## Fermi velocity and density of states near the Fermi level of crystals that contain nickel

The table lists Fermi velocity and density of states near the Fermi level for 10 crystals that contain nickel, calculated with WC in FLEUR. Structural relaxation was performed separately, with PBEsol. Unlike the other quantities, the mean atomic mass requires no calculation of the crystal. It is fixed by the formula.

| crystal | structure | mean Fermi velocity (×10⁵ m/s) | DOS within 0.2 eV of the Fermi level (states/eV per atom) | mean atomic mass (u) |
|---|---|---|---|---|
| ScNi2Sn | Heusler | 3.8 | 0.64 | 70 |
| CoNiRu2 | Pmm2 | 2.7 | 1.26 | 80 |
| FeNi | P4/nmm | 3.0 | 0.96 | 57 |
| NiBi | NiAs type | 6.1 | 0.63 | 134 |
| InNiSn | half-Heusler | 9.3 | 0.37 | 97 |
| NiO | rock salt | 3.6 | 0.78 | 37 |
| NiSb | zinc blende | 7.0 | 0.81 | 90 |
| NiPtSiGe | P4mm | 6.1 | 0.27 | 89 |
| NiCu | C2/m | 2.3 | 1.01 | 61 |
| MnFeNi2 | Pmmm | 2.2 | 1.24 | 57 |

Of all entries, CoNiRu2 has the highest density of states near the Fermi level, 1.26 states/eV per atom, and NiPtSiGe the lowest, 0.27 states/eV per atom. A higher Fermi velocity is mostly accompanied by a lower density of states near the Fermi level. NiSb and ScNi2Sn deviate from this tendency. NiSb has the higher Fermi velocity of the two (7.0 ×10⁵ m/s against 3.8 ×10⁵ m/s), yet its density of states near the Fermi level is higher than that of ScNi2Sn (0.81 states/eV per atom against 0.64 states/eV per atom).